### Calculated mean nearest-neighbour distance and density for elemental crystals

Using ABINIT with PBE+D3(BJ), we computed the mean nearest-neighbour distance and density of 6 elemental crystals. The table summarizes the results.

```
crystal  structure  mean nearest-neighbour distance (Å)  density (g/cm³)
Te          P3_121                                2.931             6.64
Se           Pm-3m                                2.791             6.03
Se          P3_121                                2.445             5.39
Se          P3_221                                2.444             5.37
S           P3_221                                2.084             2.24
S           P3_121                                2.082             2.22
```

In this set, the density is highest for Te (6.64 g/cm³) and lowest for S (P3_121) (2.22 g/cm³). The order by mean nearest-neighbour distance matches the order by density entry for entry. Averaged over the 3 entries that contain selenium, the density is 5.60 g/cm³. For the rest it is 3.70 g/cm³.